We report the volume per atom, density and maximum zone-centre phonon frequency without LO shift of 8 crystals of space group P4_2/mnm, calculated at the PET-OMAD-S level with UPET.

```json
[
  {"crystal": "GeO2", "volume per atom (Å³)": 9.418, "density (g/cm³)": 6.15, "max. phonon at Γ, no LO shift (cm⁻¹)": 809.5},
  {"crystal": "TiO2", "volume per atom (Å³)": 10.316, "density (g/cm³)": 4.29, "max. phonon at Γ, no LO shift (cm⁻¹)": 779.2},
  {"crystal": "CuO", "volume per atom (Å³)": 11.600, "density (g/cm³)": 5.69, "max. phonon at Γ, no LO shift (cm⁻¹)": 534.0},
  {"crystal": "SnO2", "volume per atom (Å³)": 12.181, "density (g/cm³)": 6.85, "max. phonon at Γ, no LO shift (cm⁻¹)": 723.2},
  {"crystal": "ZnO", "volume per atom (Å³)": 12.348, "density (g/cm³)": 5.47, "max. phonon at Γ, no LO shift (cm⁻¹)": 566.9},
  {"crystal": "HfO2", "volume per atom (Å³)": 12.375, "density (g/cm³)": 9.41, "max. phonon at Γ, no LO shift (cm⁻¹)": 772.3},
  {"crystal": "CdO", "volume per atom (Å³)": 16.840, "density (g/cm³)": 6.33, "max. phonon at Γ, no LO shift (cm⁻¹)": 476.1},
  {"crystal": "TiSe2", "volume per atom (Å³)": 21.786, "density (g/cm³)": 5.23, "max. phonon at Γ, no LO shift (cm⁻¹)": 326.6}
]
```

Crystals with a higher maximum zone-centre phonon frequency without LO shift tend to have a smaller volume per atom. HfO2 and CuO go against this trend: HfO2 has the higher maximum zone-centre phonon frequency without LO shift of the two (772.3 cm⁻¹ against 534.0 cm⁻¹), yet its volume per atom is larger (12.375 Å³ against 11.600 Å³). The volume per atom is largest for TiSe2 (21.786 Å³) and smallest for GeO2 (9.418 Å³).